**Crystals that contain platinum, calculated bulk modulus, density and transverse speed of sound**

Values of bulk modulus, density and transverse speed of sound for 7 crystals that contain platinum are given below. They were calculated with CP2K 2026.2 at the PBE level. The atomic mass column is taken from the formula. It was not calculated.

\begin{tabular}{lrrrrr}
\hline
crystal & structure & bulk modulus (GPa) & density (g/cm³) & mean atomic mass (u) & transverse speed of sound (km/s) \\
\hline
HgPt & P4/mmm & 147 & 18.059 & 197.8 & 1.361 \\
CdPt3 & Cu3Au type & 191 & 17.499 & 174.4 & 1.788 \\
PtSi & Pnma & 175 & 12.050 & 111.6 & 2.431 \\
PtSi & NiAs type & 180 & 11.480 & 111.6 & 2.223 \\
ScPt & CsCl type & 140 & 11.089 & 120.0 & 1.963 \\
PtSi & wurtzite & 102 & 9.441 & 111.6 & 0.896 \\
PtAs2 & C2/c & 88 & 9.186 & 115.0 & 2.282 \\
\hline
\end{tabular}

CdPt3 and PtAs2 mark the two ends of the bulk modulus range. The value is 191 GPa for CdPt3 and 88 GPa for PtAs2. The density and the bulk modulus tend to increase together in this table. The tendency does not hold for HgPt and PtSi (NiAs type). Here HgPt has the higher density, 18.059 g/cm³ against 11.480 g/cm³, but a lower bulk modulus, 147 GPa against 180 GPa.